The table below holds mean nearest-neighbour distance and density for 13 crystals that contain lanthanum. All values were calculated with SevenNet-l3i5 using SevenNet.

```
crystal          structure  mean nearest-neighbour distance (Å)  density (g/cm³)
KLaSn2O6             I-42m                               2.1921            6.186
KLaNb2O6             I-42m                               2.1724            5.689
La2NiSi3             P-6m2                               2.6335            5.526
La2CoNiSe6             R-3                               2.5765            6.716
La3Si2              P4/mbm                               2.9119            5.616
LaTiSeO2            P4/mmm                               2.2824            6.067
LaTiSO2             P4/mmm                               2.2342            5.525
LaPt2B              P6_222                               2.3772           12.498
La3LuZr4O14           R-3m                               2.1653            6.236
LaZn2Al2             P-3m1                               2.6496            4.770
LaGdCuO4              I4mm                               2.1708            7.280
LaAl2FeO6            Fm-3m                               2.0224            5.492
BaSrLa2Cu2B2O10         P4                               1.8569            5.721
```

Of all entries, LaPt2B has the highest density and LaZn2Al2 the lowest (12.498 g/cm³ and 4.770 g/cm³). The table gives no clear link between density and mean nearest-neighbour distance. Pair La2NiSi3/LaAl2FeO6. Density: 5.526 g/cm³/5.492 g/cm³, nearly equal. Mean nearest-neighbour distance: 2.6335 Å/2.0224 Å, clearly apart.